Calculated values (PET-OMat-S, UPET 0.3.1) of the distance to the site's neighbours and change in volume per atom are listed for 10 point defects in crystals that contain copper.

```
crystal	crystal structure	defect	mean distance to neighbours (Å)	change in volume (%)
CuRhO2	R-3m	Zn-doped, cell of 28 atoms	1.9298	0.838
MgCu2O3	Pmmn	12.5% Fe	1.9883	0.677
GaInCu2O4	P-3m1	Ge-doped, cell of 32 atoms	2.0299	0.554
SrCu3Sn4O12	Im-3	Fe-doped, cell of 40 atoms	2.0675	0.631
NiCuS2	P3m1	Zn-doped, cell of 36 atoms	2.3720	1.140
CrCuS2	R3m	Mn-doped, cell of 28 atoms	2.5022	0.425
CuAgS	Pnma	12.5% Cd	2.5770	3.898
GaCuTe2	I-42d	Sb-doped, cell of 32 atoms	2.5890	-0.228
Th8Cd3Cu	P422	Ga-doped, cell of 24 atoms	2.8206	-0.870
Al3CuPt	P-3m1	Pb-doped, cell of 30 atoms	2.9344	2.844
```

Change in volume per atom: maximum 3.898 % (CuAgS with 12.5% Cd), minimum -0.870 % (Ga-doped Th8Cd3Cu). The change in volume per atom does not follow the distance to the site's neighbours in any clear way. CuAgS with 12.5% Cd and Sb-doped GaCuTe2: distance to the site's neighbours 2.5770 Å and 2.5890 Å, change in volume per atom 3.898 % and -0.228 %. Almost equal in the one, clearly apart in the other.